The values in the table are the formation energy and volume per atom of 9 crystals that contain cobalt, each calculated with PBE in GPAW 26.7.0.

| crystal | structure | formation energy (eV/atom) | volume per atom (Å³) |
|---|---|---|---|
| FeCoCuPb | F-43m | 0.393 | 14.761 |
| Co2IrSi6 | Immm | -0.453 | 13.780 |
| CoPt | P4/mmm | -0.077 | 13.538 |
| TiVCo2Si2 | P2_1/m | -0.699 | 12.587 |
| CoIr2Si6 | Immm | -0.462 | 14.712 |
| CoNi2Pt | C2/m | -0.031 | 12.300 |
| HfTa2NbCo6Ge2 | P3m1 | -0.371 | 13.453 |
| FeCo2 | CdI2 type | 0.039 | 11.312 |
| CoAuAs2S2 | P2_1 | -0.174 | 17.368 |

The largest volume per atom belonged to CoAuAs2S2 (17.368 Å³), the smallest to FeCo2 (11.312 Å³). Knowing the volume per atom of a crystal here said little about its formation energy. FeCoCuPb and CoIr2Si6 matched closely in volume per atom, with 14.761 Å³ and 14.712 Å³, while their formation energies of 0.393 eV/atom and -0.462 eV/atom were clearly apart. It should be kept in mind that such calculations could not settle whether all of these crystals were makeable, as some existed only on paper.